**Progress table: density of states near the Fermi level, mean nearest-neighbour distance and density of crystals of space group R3m**

In this round I calculated density of states near the Fermi level, mean nearest-neighbour distance and density for 7 crystals of space group R3m using VASP with r2SCAN, and I list the values here. I list the mean atomic mass for reference. It comes from the chemical formula, not from the calculations.

```
crystal,DOS within 0.2 eV of the Fermi level (states/eV per atom),mean atomic mass (u),mean nearest-neighbour distance (Å),density (g/cm³)
CoNi2Cu2,0.8,60.68,2.4689,9.2
AgInTe2,0.1,119.47,2.7736,5.8
Cu3AsSe3S,0.4,66.82,2.3174,5.4
B3Sb2N5,0.3,34.60,1.7184,6.0
Si5Ge2SnC2,0.2,42.84,2.1260,4.1
VWCO,0.5,65.70,2.0828,10.6
Ti5AlRuC3,0.4,40.34,2.2367,5.3
```

Of the crystals in the table, AgInTe2 has the largest mean nearest-neighbour distance (2.7736 Å) and B3Sb2N5 the smallest mean nearest-neighbour distance (1.7184 Å). I see a general tendency for a larger mean nearest-neighbour distance to go with a higher mean atomic mass. The trend fails for Ti5AlRuC3 and VWCO. Ti5AlRuC3 leads in mean nearest-neighbour distance, 2.2367 Å to 2.0828 Å, and yet its mean atomic mass of 40.34 u is lower than the 65.70 u of VWCO.